# Results for defect formation energy, gap between filled and empty levels and maximum shift of a host atom of point defects in crystals that contain molybdenum

The table below lists the defect formation energy, gap between filled and empty levels and maximum shift of a host atom of 7 point defects in crystals that contain molybdenum. All values were calculated with PBE using the unnamed plane-wave code.

| crystal | crystal structure | defect | defect formation energy (eV) | gap between filled and empty levels (eV) | max. shift of a host atom (Å) |
|---|---|---|---|---|---|
| WMoSi4 | P2 | Mo vacancy (site 2 of 2), cell of 35 atoms | 2.8 | 0.00 | 0.12 |
| Li2CuWMoO8 | P1 | Li vacancy (site 1 of 2), cell of 25 atoms | 4.4 | 0.05 | 0.19 |
| SrMoO4 | I4_1/a | Sr vacancy, cell of 23 atoms | 10.8 | 0.00 | 0.33 |
| Ba2Sr2RuMoO8 | Amm2 | Ba-on-Sr antisite (site 2 of 2), cell of 28 atoms | 0.2 | 0.19 | 0.09 |
| NbReMoS6 | – | S vacancy (next to 2 Nb and 1 Re), sheet, cell of 26 atoms | 2.5 | 0.84 | 0.10 |
| WMoS4 | – | S vacancy (next to 2 Mo and 1 W), sheet, cell of 35 atoms | 2.7 | 1.07 | 0.09 |
| MoSi2 | P6_222 | Si vacancy, cell of 26 atoms | 1.7 | 0.00 | 0.18 |

The highest defect formation energy in the table is found for the Sr vacancy in SrMoO4 (10.8 eV), and the lowest defect formation energy for the Ba-on-Sr antisite in Ba2Sr2RuMoO8 (0.2 eV). Crystals with a higher defect formation energy tend to have a larger maximum shift of a host atom as well. Comparison of the S vacancy in WMoS4 with the Si vacancy in MoSi2 shows a departure from this pattern. The defect formation energy of the S vacancy in WMoS4 is higher (2.7 eV compared with 1.7 eV), whereas its maximum shift of a host atom is smaller (0.09 Å compared with 0.18 Å).

The defects are neutral, and their energies refer to atoms exchanged with the pure elements.